### Calculated band gap, density of states near the Fermi level and mean nearest-neighbour distance of films that contain indium

The table lists the band gap, density of states near the Fermi level and mean nearest-neighbour distance of 6 films that contain indium. All values were calculated with PBEsol in VASP 6.6.1.

```
crystal,crystal structure,film,band gap (eV),DOS within 0.2 eV of the Fermi level (states/eV per atom),mean nearest-neighbour distance (Å)
InAu3O2(0001),R-3m,13.5 Å,0.000,0.0,2.0800
InNi3Bi(11-20),P-6m2,8.5 Å,0.000,0.7,2.5105
Zr2InNi2(100),P4/mbm,10.7 Å,0.000,0.9,2.5756
InNiAg(100),I4mm,7.9 Å,0.000,0.6,2.5897
InSb(100),–,"14 Å, Sb at the surface",0.000,0.5,2.9845
CaIn(100),I4/mmm,10.9 Å,0.000,0.6,3.1767
```

The mean nearest-neighbour distance ranges from 2.0800 Å for InAu3O2(0001) to 3.1767 Å for CaIn(100). The density of states near the Fermi level does not follow the mean nearest-neighbour distance in any clear way in this table.